The table below lists the band gap and volume per atom of 7 crystals of two elements, which we calculate with PBEsol+D4 in the unnamed code. PBEsol+D4 tends to give band gaps below the measured values.

```
crystal    structure  band gap (eV)  volume per atom (Å³)
CaO        rock salt            3.5                  13.4
MgSe        wurtzite            2.6                  25.7
AlSb        wurtzite            1.0                  28.6
MgSe       NiAs type            2.5                  19.9
Na3Sb       P6_3/mmc            0.5                  28.4
AlAs     zinc blende            1.3                  22.5
MgSe     zinc blende            2.6                  25.7
```

The volume per atom is largest for AlSb, at 28.6 Å³, and smallest for CaO, at 13.4 Å³. In most cases, a crystal with a larger band gap has a smaller volume per atom. The tendency does not hold for MgSe (wurtzite) and MgSe (NiAs type). With 2.6 eV against 2.5 eV, MgSe (wurtzite) has the larger band gap, yet its volume per atom is larger: 25.7 Å³ against 19.9 Å³.